Listed: volume per atom and density of 12 crystals of space group P6_3/mmc, computed with PBEsol in VASP. Mean atomic masses are taken from the formulas, not from the calculations.

\begin{tabular}{lrrr}
\hline
crystal & volume per atom (Å³) & mean atomic mass (u) & density (g/cm³) \\
\hline
Mg & 22.6 & 24.30 & 1.79 \\
Re & 14.6 & 186.21 & 21.25 \\
MgS & 20.9 & 28.18 & 2.24 \\
S & 22.1 & 32.06 & 2.41 \\
PbO & 20.4 & 111.60 & 9.09 \\
Ba & 58.3 & 137.33 & 3.91 \\
Ti3Sn & 17.3 & 65.58 & 6.28 \\
LiO & 8.0 & 11.47 & 2.39 \\
ZnO & 11.4 & 40.69 & 5.94 \\
K & 71.3 & 39.10 & 0.91 \\
Os & 14.0 & 190.23 & 22.61 \\
InSe & 29.5 & 96.90 & 5.45 \\
\hline
\end{tabular}

A tendency is seen: as the density rises, the mean atomic mass mostly rises with it. The trend is not followed by Ti3Sn and Ba. The density of Ti3Sn is higher (6.28 g/cm³, against 3.91 g/cm³ for Ba), while the mean atomic mass of Ti3Sn, at 65.58 u, is lower than the 137.33 u of Ba. Ba is less dense than Ti3Sn, although its atoms are heavier. This is explained by the room they take up: the volume per atom is 58.3 Å³ for Ba against 17.3 Å³ for Ti3Sn. Density is mean atomic mass divided by volume per atom. The density ranges from 0.91 g/cm³ for K to 22.61 g/cm³ for Os.